The table lists the calculated lattice parameter a and effective electron mass of 10 crystals of space group Pm-3m that contain sulfur, obtained at the PBE level with VASP.

```json
[
  {"crystal": "Rb8Se3S", "a (Å)": 8.05, "electron mass (mₑ)": 0.32},
  {"crystal": "Rb8SeS3", "a (Å)": 7.91, "electron mass (mₑ)": 0.34},
  {"crystal": "K8SeS3", "a (Å)": 7.54, "electron mass (mₑ)": 0.35},
  {"crystal": "Na8SeS3", "a (Å)": 6.64, "electron mass (mₑ)": 0.27},
  {"crystal": "Ba4Se3S", "a (Å)": 6.60, "electron mass (mₑ)": 0.43},
  {"crystal": "Li8Se3S", "a (Å)": 5.93, "electron mass (mₑ)": 0.38},
  {"crystal": "Li8SeS3", "a (Å)": 5.78, "electron mass (mₑ)": 0.40},
  {"crystal": "Ca4S3O", "a (Å)": 5.55, "electron mass (mₑ)": 0.44},
  {"crystal": "Li8S3O", "a (Å)": 5.45, "electron mass (mₑ)": 0.47},
  {"crystal": "Yb4SO3", "a (Å)": 5.04, "electron mass (mₑ)": 0.42}
]
```

Crystals with a larger effective electron mass mostly had a smaller lattice parameter a. The tendency did not hold for Rb8SeS3 and Na8SeS3. Although Rb8SeS3 had the larger effective electron mass, 0.34 mₑ against 0.27 mₑ, its lattice parameter a was larger (7.91 Å against 6.64 Å). The expected order also failed to hold for Ba4Se3S and Li8SeS3. It was Ba4Se3S that had the larger effective electron mass, 0.43 mₑ against 0.40 mₑ, but the lattice parameter a of Ba4Se3S was larger, 6.60 Å against 5.78 Å for Li8SeS3.